## The band gap, electron affinity and ionisation energy of films that contain indium

Calculations with LDA in SIESTA 5.4.2 give the band gap, electron affinity and ionisation energy for each of the 8 films that contain indium in the table. These calculations use structures that had already been relaxed with PBEsol.

```
crystal	crystal structure	film	band gap (eV)	electron affinity (eV)	ionisation energy (eV)
In2Si2O7(110)	C2/m	15.6 Å	2.135	5.389	7.52
InAgSeS(11-20)	R3m	7.7 Å	1.085	4.552	5.64
Ga3In2P5(11-20)	R3m	4.0 Å	1.770	3.864	5.63
Ga2InP3(100)	I-4m2	7.9 Å	1.023	4.217	5.24
Al3In2SbAs4(11-20)	R3m	8.4 Å	1.059	4.163	5.22
AlGaIn2Sb4(11-20)	P3m1	4.5 Å	1.406	3.792	5.20
In5SbAs4(100)	I-4m2	4.4 Å	1.159	3.814	4.97
InTlS2(11-20)	P6_3/mmc	5.7 Å	0.930	3.975	4.91
```

- Of the crystals in the table, In2Si2O7(110) has the largest electron affinity (5.389 eV) and AlGaIn2Sb4(11-20) has the smallest electron affinity (3.792 eV).
- There is a general trend in the table. When the electron affinity is larger, the ionisation energy is in most cases higher as well.
- Not every pair follows the tendency. Al3In2SbAs4(11-20) has the larger electron affinity (4.163 eV, compared with 3.864 eV for Ga3In2P5(11-20)), yet its ionisation energy is lower (5.22 eV, compared with 5.63 eV).
- Another case is InTlS2(11-20) against AlGaIn2Sb4(11-20). With 3.975 eV, InTlS2(11-20) has a larger electron affinity than AlGaIn2Sb4(11-20), which has 3.792 eV. Even so, the ionisation energy of InTlS2(11-20), 4.91 eV, is lower than that of AlGaIn2Sb4(11-20), 5.20 eV.
- The 3 crystals that contain antimony have a mean electron affinity of 3.923 eV. For the others, the mean is 4.399 eV.